# Maximum zone-centre phonon frequency without LO shift, mean nearest-neighbour distance, minimum optical phonon frequency and formation energy for a set of crystals that contain antimony

The table lists maximum zone-centre phonon frequency without LO shift, mean nearest-neighbour distance, minimum optical phonon frequency and formation energy for 6 crystals that contain antimony, calculated with PBE+D3(BJ) in VASP 6.6.1.

| crystal | structure | max. phonon at Γ, no LO shift (cm⁻¹) | mean nearest-neighbour distance (Å) | min. optical phonon at Γ (cm⁻¹) | formation energy (eV/atom) |
|---|---|---|---|---|---|
| VSbC2 | R3m | 710.25 | 2.00 | 92.5 | 0.78 |
| InAlSb2 | R3m | 310.86 | 2.71 | 36.7 | -0.04 |
| AgSbBr4 | P2/m | 185.24 | 2.82 | 32.7 | -0.69 |
| SbAsTe2Se | R3m | 198.70 | 2.89 | 51.5 | -0.12 |
| AgBiSbI | R3m | 151.78 | 2.97 | 49.8 | -0.17 |
| BiSbTe2Se | P2/m | 167.57 | 3.01 | 43.6 | -0.25 |

Crystals with a higher maximum zone-centre phonon frequency without LO shift tend to have a smaller mean nearest-neighbour distance. The tendency fails for SbAsTe2Se compared with AgSbBr4. Its maximum zone-centre phonon frequency without LO shift is higher (198.70 cm⁻¹ against 185.24 cm⁻¹), but its mean nearest-neighbour distance is larger (2.89 Å against 2.82 Å). No crystal in the table exceeds BiSbTe2Se in mean nearest-neighbour distance (3.01 Å), and none falls below VSbC2 (2.00 Å).